# Table of electron affinity, band gap and ionisation energy for films with (100) faces

For 12 films with (100) faces, HSE06 calculations in the unnamed code yield the electron affinity, band gap and ionisation energy shown in the table.

```json
[
  {"crystal": "Mg2ZnSe2S(100)", "crystal structure": "Cmc2_1", "film": "12.3 Å", "electron affinity (eV)": 3.09, "band gap (eV)": 3.6, "ionisation energy (eV)": 6.72},
  {"crystal": "CdAg2SiS4(100)", "crystal structure": "I-42m", "film": "13.8 Å", "electron affinity (eV)": 4.94, "band gap (eV)": 1.7, "ionisation energy (eV)": 6.64},
  {"crystal": "Sr5TeSe4(100)", "crystal structure": "I4/m", "film": "9.9 Å", "electron affinity (eV)": 1.94, "band gap (eV)": 3.0, "ionisation energy (eV)": 4.93},
  {"crystal": "GeSn4Te5(100)", "crystal structure": "I4", "film": "19.7 Å", "electron affinity (eV)": 3.64, "band gap (eV)": 0.9, "ionisation energy (eV)": 4.58},
  {"crystal": "Mg2ZnCd2S5(100)", "crystal structure": "Imm2", "film": "4.0 Å", "electron affinity (eV)": 3.19, "band gap (eV)": 3.6, "ionisation energy (eV)": 6.78},
  {"crystal": "BeAg2SnS4(100)", "crystal structure": "I-4", "film": "8.4 Å", "electron affinity (eV)": 3.42, "band gap (eV)": 2.3, "ionisation energy (eV)": 5.77},
  {"crystal": "ZnP2(100)", "crystal structure": "Pna2_1", "film": "18.4 Å", "electron affinity (eV)": 3.24, "band gap (eV)": 2.1, "ionisation energy (eV)": 5.38},
  {"crystal": "Cu2SiS3(100)", "crystal structure": "Cmc2_1", "film": "10.8 Å", "electron affinity (eV)": 3.14, "band gap (eV)": 2.8, "ionisation energy (eV)": 5.95},
  {"crystal": "SrO2(100)", "crystal structure": "Cmcm", "film": "5.2 Å", "electron affinity (eV)": 1.08, "band gap (eV)": 3.9, "ionisation energy (eV)": 4.98},
  {"crystal": "ScZrTaO6(100)", "crystal structure": "P4_2nm", "film": "4.8 Å", "electron affinity (eV)": 3.28, "band gap (eV)": 5.5, "ionisation energy (eV)": 8.82},
  {"crystal": "Ag2SiSe3(100)", "crystal structure": "Cmc2_1", "film": "18.0 Å", "electron affinity (eV)": 3.98, "band gap (eV)": 1.9, "ionisation energy (eV)": 5.92},
  {"crystal": "Cd2SiSnP4(100)", "crystal structure": "I-4", "film": "5.8 Å", "electron affinity (eV)": 3.61, "band gap (eV)": 1.4, "ionisation energy (eV)": 5.04}
]
```

Crystals with a larger band gap mostly have a smaller electron affinity. ScZrTaO6(100) and Sr5TeSe4(100) go the other way. ScZrTaO6(100) has the larger band gap, 5.5 eV against 3.0 eV, and still its electron affinity is larger, 3.28 eV against 1.94 eV. The electron affinity ranges from 1.08 eV for SrO2(100) up to 4.94 eV for CdAg2SiS4(100).